# Minimum optical phonon frequency, elastic constant C11 and volume per atom in a set of crystals of four elements

The table lists 13 crystals of four elements with their minimum optical phonon frequency, elastic constant C11 and volume per atom, calculated with PET-OMat-S in UPET.

| crystal | min. optical phonon at Γ (cm⁻¹) | C11 (GPa) | volume per atom (Å³) |
|---|---|---|---|
| TiNbPC (R3m) | 199.77 | 330.6 | 13.369 |
| TiCoNiRu (F-43m) | 161.71 | 177.4 | 12.890 |
| AlNiCuAu (F-43m) | 127.49 | 137.1 | 13.658 |
| Sc2AlInN4 (R-3m) | 109.42 | 370.2 | 11.133 |
| AlGaIrRu (P4mm) | 103.75 | 351.1 | 13.789 |
| Ni2PtIrSi2 (P3m1) | 97.71 | 303.6 | 13.424 |
| MnFeCo3Pd3 (R-3m) | 52.51 | 279.2 | 13.178 |
| V3Zn3Ga2N2 (P-4m2) | 33.69 | 160.9 | 14.066 |
| Rb4PdPtC4 (P-3m1) | 31.49 | 37.2 | 27.236 |
| Be3PbSe2S2 (R3m) | 23.24 | 106.1 | 19.570 |
| MgZn2SbP (P4mm) | 15.66 | 67.7 | 22.407 |
| ZnCd7Te4S4 (R3m) | 15.39 | 60.5 | 30.233 |
| Na4Ca2CS2 (P4/mmm) | -95.85 | 69.4 | 23.078 |

The elastic constant C11 ranges from 37.2 GPa for Rb4PdPtC4 to 370.2 GPa for Sc2AlInN4. Comparing any two crystals, the one with the higher elastic constant C11 usually has the smaller volume per atom.

The tendency does not hold for AlGaIrRu and TiCoNiRu. Although AlGaIrRu has the higher elastic constant C11, 351.1 GPa compared with 177.4 GPa, its volume per atom of 13.789 Å³ is larger than the 12.890 Å³ of TiCoNiRu. Averaged over the 3 crystals that contain sulfur, the elastic constant C11 is 78.7 GPa. For the remaining crystals the mean is 221.5 GPa. Read the negative entries in the frequency table as imaginary frequencies. They mean the structure is not stable in the form shown.